This page gives calculated bulk modulus and transverse speed of sound for 9 crystals of three elements. The calculations were done in the unnamed plane-wave code at the PBEsol level. The mean atomic mass is simply derived from the formula, so it does not depend on the calculations.

| crystal | structure | bulk modulus (GPa) | mean atomic mass (u) | transverse speed of sound (km/s) |
|---|---|---|---|---|
| Sc2GaN3 | Immm | 212.81 | 33.61 | 4.95 |
| HfTiO4 | I4_1md | 219.72 | 48.39 | 3.82 |
| AlGa8Ni6 | R-3 | 143.42 | 62.46 | 3.17 |
| Al4RuOs | P2_1/c | 182.50 | 66.54 | 3.32 |
| AlCuRu2 | Heusler | 229.74 | 73.17 | 3.27 |
| W2MoN3 | P-6m2 | 385.31 | 84.28 | 3.46 |
| Ti2PtMo | Heusler | 212.38 | 96.69 | 3.00 |
| TaNb2Ru3 | P4/mmm | 254.42 | 111.66 | 2.37 |
| HfAgSn | P-62m | 116.81 | 135.02 | 1.74 |

There is a rough trend that the mean atomic mass is lower where the transverse speed of sound is higher. The trend breaks for W2MoN3 and AlGa8Ni6. W2MoN3 has a transverse speed of sound of 3.46 km/s and AlGa8Ni6 one of 3.17 km/s, yet the mean atomic mass is 84.28 u for W2MoN3 and 62.46 u for AlGa8Ni6, so higher for W2MoN3. Sc2GaN3 comes out with the highest transverse speed of sound, at 4.95 km/s, while HfAgSn has the lowest transverse speed of sound, at 1.74 km/s.